For 8 crystals of space group Pmm2 that contain oxygen, the band gap and volume per atom were calculated with LDA using VASP, and the results are collected in the following table. The mean atomic mass follows from the chemical formula alone and is not a result of the calculations.

```
crystal     band gap (eV)  mean atomic mass (u)  volume per atom (Å³)
Zr3HfO8             4.028                    48                10.745
Zr2HfTiO8           2.663                    45                10.429
ZrHfPb2O6           2.119                    78                13.890
HfTi2Pb3O9          1.903                    69                12.694
NaLaSn2O6           1.866                    50                12.925
TiSnSO2             0.000                    46                14.703
TiSnSeO2            0.000                    56                16.062
TiSnTeO2            0.000                    65                19.024
```

A tendency can be seen for the band gap to be smaller in crystals whose volume per atom is larger. For Zr3HfO8 and Zr2HfTiO8 the tendency does not hold. With 10.745 Å³, the volume per atom of Zr3HfO8 is larger than the 10.429 Å³ of Zr2HfTiO8, yet its band gap, 4.028 eV, is larger than 2.663 eV. The 4 crystals that contain tin have a mean band gap of 0.467 eV, the others one of 2.678 eV.